# A look at refractive index, density, lattice parameter c and band gap across crystals of space group P31m that contain sulfur

Below you'll find the refractive index, density, lattice parameter c and band gap of 13 crystals of space group P31m that contain sulfur. Everything was calculated in VASP 6.6.1 at the PBEsol level.

| crystal | long-wavelength refractive index | density (g/cm³) | c (Å) | band gap (eV) |
|---|---|---|---|---|
| Zn6Se5S | 2.654 | 5.2 | 6.482 | 1.4 |
| Al2GaAg3S6 | 2.977 | 4.9 | 6.750 | 1.3 |
| Zn3SiGe2C3S3 | 2.859 | 4.8 | 5.958 | 1.4 |
| Zn3Si2GeC3S3 | 2.830 | 4.5 | 5.930 | 1.3 |
| MgCd5S6 | 2.398 | 4.4 | 6.681 | 1.4 |
| MgZn3Cd2S6 | 2.396 | 4.1 | 6.486 | 1.7 |
| Mg3ZnCd2Se3S3 | 2.361 | 4.0 | 6.640 | 1.6 |
| Mg3Zn2CdSe3S3 | 2.358 | 3.8 | 6.556 | 1.7 |
| MgZn5S6 | 2.374 | 3.8 | 6.253 | 2.3 |
| Mg2Zn3CdS6 | 2.317 | 3.6 | 6.430 | 2.1 |
| Mg5CdS6 | 2.094 | 2.6 | 6.484 | 2.9 |
| Mg5ZnS6 | 2.093 | 2.4 | 6.392 | 3.1 |
| Mg6SeS5 | 2.056 | 2.3 | 6.475 | 3.1 |

Al2GaAg3S6 has the highest refractive index here, 2.977. At the other end is Mg6SeS5, with 2.056. There's a general trend here: the higher the refractive index, the higher the density, more or less. Zn3SiGe2C3S3 and Zn6Se5S don't follow the trend. The refractive index of Zn3SiGe2C3S3 is 2.859, that of Zn6Se5S 2.654, yet Zn3SiGe2C3S3 has the lower density: 4.8 g/cm³ against 5.2 g/cm³. The 9 crystals that contain magnesium have a mean refractive index of 2.272, the rest 2.830. Measured band gaps are usually larger than those calculated with PBEsol.